**Crystals that contain sulfur: transverse speed of sound, longitudinal speed of sound and formation energy**

The table covers 7 crystals that contain sulfur. For each one it lists the transverse speed of sound, longitudinal speed of sound and formation energy, as calculated in GPAW with PBE. Not every crystal in this list is necessarily one that can be made. Calculations like these do not decide that, and some of the crystals exist only on paper.

```
crystal     structure  transverse speed of sound (km/s)  longitudinal speed of sound (km/s)  formation energy (eV/atom)
LiBS2           I-42d                             4.128                                 7.4                      −0.809
Hf2SN2       P6_3/mmc                             2.739                                 5.3                      −1.710
MnZnS2             Cm                             2.524                                 5.1                      −0.702
Na3Li4AgS4      P-43m                             2.388                                 4.8                      −1.028
Pb4SeS3         Pm-3m                             1.955                                 3.4                      −0.534
ZnCdHgS3         P3m1                             1.909                                 3.9                      −0.525
CdHgSeS          P3m1                             1.543                                 3.3                      −0.412
```

The highest formation energy in the table belongs to CdHgSeS, at −0.412 eV/atom, and the lowest to Hf2SN2, at −1.710 eV/atom. Here formation energy and transverse speed of sound tend to go in opposite directions: where the formation energy is higher, the transverse speed of sound is mostly lower. A counterexample is LiBS2, which has a higher formation energy than Hf2SN2 (−0.809 eV/atom against −1.710 eV/atom) and still a transverse speed of sound that is higher (4.128 km/s against 2.739 km/s).